# Distance to the site's neighbours and change in volume per atom for a set of point defects in crystals that contain silicon

This table contains distance to the site's neighbours and change in volume per atom of 9 point defects in crystals that contain silicon. The values come from LDA calculations run in CP2K 2026.2.

```
crystal    crystal structure                                                                defect  mean distance to neighbours (Å)  change in volume (%)
SiGeO4                   I-4  Al-doped, +2.25% biaxial strain in the (001) plane, cell of 24 atoms                            1.728                  3.24
Si3Ge2                   R3m                                                               16.7% B                            2.146                 -7.85
Si13Ge                   R3m                                                               7.69% P                            2.291                 -1.22
CoNiSi4                 R-3m                                                                25% Ge                            2.338                  4.11
Si9Ge                    R3m                                            Ga-doped, cell of 40 atoms                            2.363                  0.11
Si3Ge5                  P3m1                                                              16.7% Ga                            2.430                  0.97
CdSiAs2                I-42d                                                                25% Ga                            2.497                 -0.90
Si4Ge3Sn5               P3m1                                                              6.67% Sb                            2.675                  0.56
SiGe2Sn                I-42d                                            Sb-doped, cell of 32 atoms                            2.681                  2.11
```

The distance to the site's neighbours ranges from 1.728 Å for Al-doped SiGeO4 to 2.681 Å for Sb-doped SiGe2Sn. No clear relation between change in volume per atom and distance to the site's neighbours is seen in this table.